### Results table: density, minimum direct gap and volume per atom of crystals that contain arsenic

The table below lists the density, minimum direct gap and volume per atom of 17 crystals that contain arsenic, calculated with PBE in VASP. The column for mean atomic mass follows from each formula and is not an output of the calculations.

```
crystal      structure  density (g/cm³)  mean atomic mass (u)  minimum direct gap (eV)  volume per atom (Å³)
Al2GaSb2As        P3m1              4.4                    74                      0.3                 27.87
KNaMg2As2         P4mm              2.8                    43                      0.9                 25.67
Al3In3As2P4         Cm              4.0                    58                      1.2                 24.43
GaAl3As4            Pm              4.0                    56                      1.0                 23.60
NaMgAs          P4/nmm              2.9                    41                      1.0                 23.36
Al3InAsP3         Pmm2              3.3                    45                      1.6                 22.79
Ga4AsP3          P-43m              4.3                    56                      1.2                 21.52
Al5AsP4            I-4              2.6                    33                      2.0                 21.36
Al6AsP5           P3m1              2.5                    33                      1.9                 21.28
AlBAs2              Cm              4.2                    47                      0.9                 18.39
Mg4Cu4AsP3       P-43m              4.2                    43                      0.5                 17.04
AuSn2AsO6         Pmm2              7.4                    61                      0.5                 13.67
Sb2AsPO10           C2              4.5                    36                      2.1                 13.48
CdAs2O6          P-31m              5.7                    40                      2.2                 11.65
Li3AsO4           Pnma              3.0                    20                      4.2                 11.11
BAsO4           P3_121              3.8                    25                      3.9                 10.89
Li3AsO4         Pmn2_1              3.1                    20                      4.3                 10.84
```

Crystals with a larger volume per atom mostly have a higher mean atomic mass as well, though not in every case. Against the tendency, NaMgAs shows a larger volume per atom than AuSn2AsO6 (23.36 Å³ vs. 13.67 Å³), while its mean atomic mass is lower (41 u vs. 61 u).